**Crystals that contain gallium and their volume per atom and density**

This section treats 17 crystals that contain gallium. The table gives their volume per atom and density, each computed with r2SCAN in VASP.

| crystal | structure | volume per atom (Å³) | density (g/cm³) |
|---|---|---|---|
| GaTl | rock salt | 25.4 | 8.94 |
| GaAs | CsCl type | 18.4 | 6.52 |
| Ga2O3 | R-3c | 9.7 | 6.42 |
| Ga2O3 | C2/m | 10.6 | 5.88 |
| Ga4AsN3 | Amm2 | 14.0 | 5.88 |
| Ga4Sb3N | Cm | 23.8 | 5.75 |
| GaSb | P6_3/mmc | 28.2 | 5.65 |
| Ga4PN3 | Amm2 | 13.5 | 5.42 |
| Ga3InAs4 | P-43m | 24.1 | 5.36 |
| Ga2BAs3 | P3m1 | 19.7 | 5.26 |
| GaGe | zinc blende | 23.3 | 5.07 |
| GaSe | P6_3/mmc | 25.5 | 4.85 |
| AlGa2As3 | P3m1 | 22.8 | 4.75 |
| GaIn3P4 | P-43m | 24.3 | 4.60 |
| Ga4AsP3 | P3m1 | 20.9 | 4.45 |
| ScGa | rock salt | 21.5 | 4.43 |
| GaAl3As4 | Amm2 | 22.9 | 4.09 |

Among these crystals, GaSb has the largest volume per atom, 28.2 Å³, and Ga2O3 (R-3c) the smallest, 9.7 Å³. Across the table, the density and the volume per atom vary without a recognizable pattern. To obtain the density, one divides the mean atomic mass by the volume per atom. If the mass is in u and the volume in Å³, the factor 1.6605 turns the result into g/cm³. GaAs and Ga2O3 (R-3c) have nearly the same density, 6.52 g/cm³ and 6.42 g/cm³, yet their volume per atom differs clearly: 18.4 Å³ against 9.7 Å³.